Survey of transverse speed of sound and longitudinal speed of sound across crystals of four elements

Listed below are 10 crystals of four elements together with their transverse speed of sound and longitudinal speed of sound, each obtained from an N12 calculation in VASP 6.6.1.

| crystal | transverse speed of sound (km/s) | longitudinal speed of sound (km/s) |
|---|---|---|
| Mg2ZnCdO4 (R-3m) | 3.651 | 6.7 |
| BaSrTi2O6 (R3m) | 3.130 | 5.9 |
| Mg2InAgSe4 (I-42m) | 1.845 | 3.9 |
| In3AgP2Te2 (P-4m2) | 1.969 | 3.8 |
| LiGa2AgSe4 (I-4) | 1.961 | 3.8 |
| LiAlCd2Se4 (I-42m) | 1.940 | 3.8 |
| In3AuP2Te2 (P-4m2) | 1.911 | 3.7 |
| LiIn3P2Te2 (P-4m2) | 1.899 | 3.6 |
| Ca2InAgSe4 (I-42m) | 1.101 | 3.3 |
| Sr2ZnBiP (P2_1/m) | 1.876 | 3.3 |

A mean longitudinal speed of sound of 3.7 km/s is found for the 5 crystals that contain indium, and one of 4.7 km/s for those that do not. On balance, a higher longitudinal speed of sound goes with a higher transverse speed of sound in this set. Mg2InAgSe4 and In3AuP2Te2 illustrate an exception: the longitudinal speed of sound of Mg2InAgSe4 (3.9 km/s) is higher than that of In3AuP2Te2 (3.7 km/s), but the transverse speed of sound of Mg2InAgSe4 (1.845 km/s) is lower than that of In3AuP2Te2 (1.911 km/s).